## Maximum atomic spin moment and mean nearest-neighbour distance of crystals that contain tin

The table below lists the maximum atomic spin moment and mean nearest-neighbour distance of 6 crystals that contain tin. All values were calculated with vdW-DF-cx in SIESTA 5.4.2.

| crystal | structure | max. spin moment of an atom (μB) | mean nearest-neighbour distance (Å) |
|---|---|---|---|
| TiSiSnC | Pmm2 | 0.87 | 2.1500 |
| MnSnBr2O2 | Pmm2 | 4.26 | 2.2905 |
| VSnS4 | P2/m | 0.77 | 2.4155 |
| VGe2Sn | P-4m2 | 1.22 | 2.5159 |
| TiCo2Sn | Heusler | 0.86 | 2.6091 |
| CoAgPdSn | Pm | 1.37 | 2.7059 |

The maximum atomic spin moment ranges from 0.77 μB for VSnS4 up to 4.26 μB for MnSnBr2O2. Comparing the maximum atomic spin moment with the mean nearest-neighbour distance does not show a clear pattern in this table.